**Crystals of space group R-3m: density of states near the Fermi level and Fermi velocity**

Here are 10 crystals of space group R-3m, with their density of states near the Fermi level and Fermi velocity as calculated with r2SCAN using the unnamed code. The structures themselves come from an earlier relaxation with PBEsol. The column for mean atomic mass is the exception here: it is read off the formula, not computed.

```
crystal	DOS within 0.2 eV of the Fermi level (states/eV per atom)	mean atomic mass (u)	mean Fermi velocity (×10⁵ m/s)
Zr2CN	0.2	52.12	8.646
TiCrC2	0.4	30.97	3.133
Hf2CN	0.2	95.75	9.508
TiWC2	0.3	63.93	6.399
HfTaC2	0.3	95.87	7.939
AgMo	0.7	101.91	6.269
CuMo	0.7	79.75	6.152
CuW	0.6	123.69	5.954
CoCu	0.5	61.24	5.316
Ti2CN	0.3	30.44	6.409
```

Looking at Fermi velocity alone, Hf2CN leads with 9.508 ×10⁵ m/s, and TiCrC2 trails with 3.133 ×10⁵ m/s. As a rule, the Fermi velocity falls as the density of states near the Fermi level rises in this table. AgMo and TiCrC2 go against this tendency. AgMo has the higher density of states near the Fermi level (0.7 states/eV per atom against 0.4 states/eV per atom), yet its Fermi velocity is higher than that of TiCrC2: 6.269 ×10⁵ m/s compared with 3.133 ×10⁵ m/s. The comparison of CuMo with CoCu runs against the trend as well. Although CuMo has the higher density of states near the Fermi level (0.7 states/eV per atom versus 0.5 states/eV per atom), the Fermi velocity of CuMo, at 6.152 ×10⁵ m/s, is higher than the 5.316 ×10⁵ m/s found for CoCu. Consider Ti2CN 6.409 ×10⁵ m/s, Zr2CN 8.646 ×10⁵ m/s, Hf2CN 9.508 ×10⁵ m/s. Each step replaces one element by the one below it in the periodic table, and each step raises the Fermi velocity.